Crystals that contain sulfur compared by band gaps

Calculations with r2SCAN+D4 in VASP give the band gaps shown here. The set holds 11 crystals that contain sulfur. Structure relaxation was done separately, with PBE+D3(BJ). One column is different. The mean atomic mass comes from the formula, not from the calculations.

```
crystal	mean atomic mass (u)	band gap (eV)
BiSbS2 (P3m1)	99	0.00
HgS (P3_221)	116	1.55
AlGaTl2Se3S (P3m1)	97	0.70
AuSO3 (P2_1/m)	55	0.44
Sb2TeSeS (R3m)	96	0.61
InS (P-6m2)	73	1.16
Ga3InSe2S2 (P3m1)	68	1.38
HgS (rock salt)	116	0.00
Sb4Se3S3 (Pmc2_1)	82	1.04
GaIn3Se3S (Cm)	85	0.90
Sb4SeS5 (Cm)	73	0.29
```

No clear link between band gap and mean atomic mass appears here. Split the table in two. The 3 crystals that contain indium average 1.15 eV in band gap, the others 0.58 eV.